Using UPET 0.3.1 with PET-OMat-S, the elastic constant C33 and elastic constant C44 of 16 crystals that contain potassium were calculated, and they are listed in the following table.

| crystal | C33 (GPa) | C44 (GPa) |
|---|---|---|
| K2TiWO6 (P4/mmm) | 239 | 95 |
| K2ZrMoO6 (P4/mmm) | 254 | 73 |
| K2NbBiO6 (P4/mmm) | 255 | 66 |
| K3VBi2O9 (P4/mmm) | 158 | 55 |
| KAgMo2C2 (P-6m2) | 189 | 38 |
| KTaSO2 (P4mm) | 59 | 31 |
| KSbN2O8 (R-3) | 41 | 30 |
| KHgCO3F (P-6m2) | 86 | 13 |
| KYBr2Cl2 (R3m) | 26 | 12 |
| KBa2PCl2 (P-6m2) | 57 | 10 |
| K3Co2Cl7 (I4/mmm) | 45 | 9 |
| KIn2SbC (P4mm) | 24 | 8 |
| K6ZnTe4 (P6_3mc) | 19 | 7 |
| KLiZrN2 (P-4m2) | 74 | 7 |
| K3NaHg8 (P3m1) | 21 | 5 |
| KNbCuN2 (P-4m2) | 80 | 4 |

The elastic constant C33 and the elastic constant C44 tend to rise together: a higher elastic constant C33 usually goes with a higher elastic constant C44. KNbCuN2 and KYBr2Cl2 break the pattern. The elastic constant C33 is 80 GPa for KNbCuN2 and 26 GPa for KYBr2Cl2, yet the elastic constant C44 of KNbCuN2, 4 GPa, is lower than the 12 GPa of KYBr2Cl2. Grouping the crystals shows that the 7 which contain oxygen reach a mean elastic constant C33 of 156 GPa, against 59 GPa for the others. K2NbBiO6 has the highest elastic constant C33 in the table, 255 GPa, and K6ZnTe4 has the lowest, 19 GPa. The results say nothing about whether each crystal can be made. Some of them have been described only on paper.